The following table covers 10 crystals of four elements. Their minimum direct gaps are not measured values but results of HSE06@PBE calculations that I carried out with GPAW. The crystal structures were relaxed beforehand with a different method, PBEsol. Unlike the other columns, the mean atomic mass was not calculated but derived from the formula of each crystal.

\begin{tabular}{lrr}
\hline
crystal & mean atomic mass (u) & minimum direct gap (eV) \\
\hline
HfCdSi2O7 (C2) & 41.73 & 5.648 \\
Si8GeSnC10 (Pm) & 26.81 & 2.015 \\
NaYSn2O6 (P4/mmm) & 44.53 & 4.057 \\
Na3AlSiSe (Ima2) & 33.83 & 1.470 \\
CsRbCa2Cl6 (P4/mmm) & 51.12 & 6.829 \\
BaTaSbO6 (P312) & 59.56 & 4.516 \\
Na2Sb2TeSe3 (Pm) & 81.75 & 1.504 \\
ZrHf2Sn3N8 (P1) & 65.46 & 2.283 \\
Ga2Tl2Te3Se (Fmm2) & 126.25 & 0.613 \\
CsPbBrCl2 (P4/mmm) & 98.18 & 2.236 \\
\hline
\end{tabular}

The minimum direct gap ranges from 0.613 eV for Ga2Tl2Te3Se to 6.829 eV for CsRbCa2Cl6. In this table, the mean atomic mass and the minimum direct gap show no clear relation to each other. The mean minimum direct gap is 1.196 eV for the 3 crystals that contain selenium and 3.941 eV for the others.

Calculations of this kind do not show whether all of these crystals can be made, and some of them exist only on paper.